**Calculated electron affinity, band gap and ionisation energy of films with (311) faces**

The table lists the electron affinity, band gap and ionisation energy of 7 films with (311) faces. All values were calculated with PBEsol in the unnamed plane-wave code.

| crystal | crystal structure | film | electron affinity (eV) | band gap (eV) | ionisation energy (eV) |
|---|---|---|---|---|---|
| NaLi9O5(311) | – | 14 Å, Na at the surface | 1.304 | 1.6 | 2.873 |
| Li9CuO5(311) | – | 14 Å, Cu at the surface | 1.328 | 1.9 | 3.251 |
| Li2O(311) | antifluorite | 5.5 Å | 1.392 | 2.3 | 3.647 |
| CaF2(311) | fluorite | 21.2 Å | 1.423 | 5.9 | 7.357 |
| Li9AgO5(311) | – | 14 Å, Ag at the surface | 3.681 | 1.1 | 4.788 |
| Si(311) | diamond | 16.4 Å, H-capped | 3.955 | 0.8 | 4.747 |
| Cu2O(311) | Pn-3m | 5.1 Å | 4.561 | 0.7 | 5.283 |

The ionisation energy is highest for CaF2(311) and lowest for NaLi9O5(311). The two values are 7.357 eV and 2.873 eV. In most cases, where the ionisation energy is higher, the electron affinity is larger. Compare CaF2(311) and Si(311). CaF2(311) has the higher ionisation energy, 7.357 eV against 4.747 eV. Its electron affinity, 1.423 eV, is still smaller than the 3.955 eV of Si(311). The 4 crystals that contain lithium have a mean ionisation energy of 3.640 eV. The rest average 5.796 eV.